**Table of band gaps for crystals of space group Pm**

We calculated the band gaps of 9 crystals of space group Pm with BLYP in SIESTA. The table collects the results. Structural relaxation was carried out beforehand with PBEsol. The column of mean atomic mass comes from the formula, not from the calculations.

```
crystal       band gap (eV)  mean atomic mass (u)
Ni5Pt3Si5Ge3           0.00                 77.31
Ni2Pd2Si3Ge            0.00                 60.89
TiPdPt2Si3Ge           0.00                 87.67
NiPd2PtSi4             0.00                 72.37
Si6GeSn                0.39                 44.98
SiGe                   0.43                 50.36
K2TaNbO6               1.86                 44.80
Rb2TaNbO6              2.02                 54.08
Na2TaNbO6              2.03                 41.58
```

A higher mean atomic mass mostly goes with a smaller band gap. One exception is Rb2TaNbO6, whose mean atomic mass (54.08 u) is higher than that of Si6GeSn (44.98 u) while its band gap (2.02 eV) is larger than that of Si6GeSn (0.39 eV). The mean atomic mass of Si6GeSn (44.98 u) is close to that of K2TaNbO6 (44.80 u), whereas their band gap differs clearly, at 0.39 eV and 1.86 eV. The band gap does not follow one direction along Na2TaNbO6 2.03 eV, K2TaNbO6 1.86 eV, Rb2TaNbO6 2.02 eV, in which one element moves down its group. The 3 crystals that contain niobium have a mean band gap of 1.97 eV, the others one of 0.14 eV.